Below are lattice parameter a and density for 11 crystals with the fcc structure. Every value comes from revPBE calculations done in the unnamed code.

```
crystal  a (Å)  density (g/cm³)
Yb       5.339              7.5
Pb       5.079             10.5
Ag       4.191              9.7
Au       4.185             17.8
Pt       3.987             20.5
Pd       3.967             11.3
Tc       3.883             11.0
Ir       3.880             21.9
Rh       3.845             12.0
Cu       3.659              8.6
Ni       3.542              8.8
```

Of all entries, Yb comes out with the largest lattice parameter a (5.339 Å) and Ni with the smallest lattice parameter a (3.542 Å). Across these crystals, density and lattice parameter a do not follow each other in any evident way.